For 18 crystals that contain zirconium, the effective electron mass, Poisson's ratio and electronic permittivity were calculated with PBE, using VASP, and the results are collected in the following table.

| crystal | structure | electron mass (mₑ) | Poisson's ratio | electronic relative permittivity |
|---|---|---|---|---|
| ZrPtGe | half-Heusler | 1.1 | 0.3183 | 17.815 |
| ZrTiPb2O6 | P4/mmm | 0.8 | 0.2818 | 7.492 |
| ZrO2 | fluorite | 0.8 | 0.3097 | 5.818 |
| ZrGeO4 | P2_1 | 0.5 | 0.3558 | 5.214 |
| Zr3GeO8 | C2/m | 0.6 | 0.2879 | 5.073 |
| ZrCdO3 | R32 | 0.4 | 0.3694 | 5.004 |
| ZrGeO4 | Pmn2_1 | 0.4 | 0.2829 | 4.995 |
| Zr3HfO8 | P2 | 1.4 | 0.3167 | 4.974 |
| ZrGeO4 | Cmmm | 0.4 | 0.2800 | 4.968 |
| BaCaZr2O6 | Fm-3m | 0.5 | 0.2573 | 4.759 |
| ZrHf3O8 | Immm | 0.9 | 0.2918 | 4.756 |
| BaSrZr2O6 | Fm-3m | 0.5 | 0.2485 | 4.731 |
| SrZrO3 | cubic perovskite | 0.5 | 0.2549 | 4.585 |
| BaCaZr2O6 | Pmm2 | 0.7 | 0.2944 | 4.573 |
| Zr2SiSnO8 | I-4m2 | 0.7 | 0.3470 | 4.540 |
| ZrO2 | I4_1/amd | 0.6 | 0.3937 | 4.437 |
| Mg2ZrHfO6 | R3 | 2.3 | 0.2872 | 3.997 |
| K2ZrAlBO6 | R3m | 0.5 | 0.3166 | 3.203 |

The Poisson's ratio ranges from 0.2485 for BaSrZr2O6 to 0.3937 for ZrO2 (I4_1/amd). Knowing the effective electron mass of a crystal in this table does not allow a reliable estimate of its Poisson's ratio. The 3 crystals that contain barium have a mean Poisson's ratio of 0.2667, while the others have one of 0.3129.